For 9 crystals of space group Cmmm that contain sulfur, the density, lattice parameter c, mean nearest-neighbour distance and formation energy were calculated with AM05, using SIESTA 5.4.2, and are given in the following table.

```
crystal     density (g/cm³)  c (Å)  mean nearest-neighbour distance (Å)  formation energy (eV/atom)
Cd2PbS3                 5.9   3.84                                2.623                     −0.3343
TaBiS4                  5.9   3.69                                2.473                     −0.4866
ZnCd3S4                 5.8   3.78                                2.551                     −0.5956
NbSO                    5.1   3.18                                2.174                     −1.6998
Mg3PbSe2S2              4.8   3.96                                2.707                     −1.1040
BaCd2S3                 4.7   4.16                                2.635                     −0.9734
SrCd2S3                 4.4   3.97                                2.617                     −0.9175
CaCd2S3                 4.2   3.80                                2.595                     −0.8267
VSnS4                   4.0   3.75                                2.387                     −0.4230
```

The largest lattice parameter c in the table belongs to BaCd2S3, with 4.16 Å, and the smallest to NbSO, with 3.18 Å. A larger mean nearest-neighbour distance goes, as a rule, with a larger lattice parameter c. A counterexample is provided by Cd2PbS3 and SrCd2S3. The mean nearest-neighbour distance is 2.623 Å for Cd2PbS3 and 2.617 Å for SrCd2S3, so that of Cd2PbS3 is larger. The lattice parameter c is 3.84 Å for Cd2PbS3 and 3.97 Å for SrCd2S3, so that of Cd2PbS3 is smaller.